### Comparing crystals of space group P3m1 by basal-plane Drude plasma energy and mean nearest-neighbour distance

For 9 crystals of space group P3m1, the table gives the basal-plane Drude plasma energy and mean nearest-neighbour distance as calculated with PBEsol. The calculations were run in the unnamed plane-wave code.

```
crystal  basal-plane Drude plasma energy (eV)  mean nearest-neighbour distance (Å)
TiNbCN                                    4.1                                 2.19
HfNbCN                                    2.8                                 2.22
AlCuAg2                                   7.3                                 2.62
AlRh                                      6.8                                 2.48
TiNbC                                     4.3                                 2.13
CuAuPd2                                   6.1                                 2.65
Al2CuAg                                   6.9                                 2.62
AlRu                                      4.5                                 2.57
CuRh                                      6.2                                 2.56
```

The two ends of the mean nearest-neighbour distance column are CuAuPd2, whose value of 2.65 Å is the largest, and TiNbC, whose value of 2.13 Å is the smallest. In this table, a higher basal-plane Drude plasma energy mostly goes along with a larger mean nearest-neighbour distance. CuAuPd2 and AlRh are one counterexample. The basal-plane Drude plasma energy of AlRh (6.8 eV) is higher than that of CuAuPd2 (6.1 eV), but the mean nearest-neighbour distance of AlRh (2.48 Å) is smaller than that of CuAuPd2 (2.65 Å). TiNbC and HfNbCN also depart from the tendency: the basal-plane Drude plasma energy is higher for TiNbC (4.3 eV) than for HfNbCN (2.8 eV), whereas the mean nearest-neighbour distance is smaller for TiNbC (2.13 Å) than for HfNbCN (2.22 Å).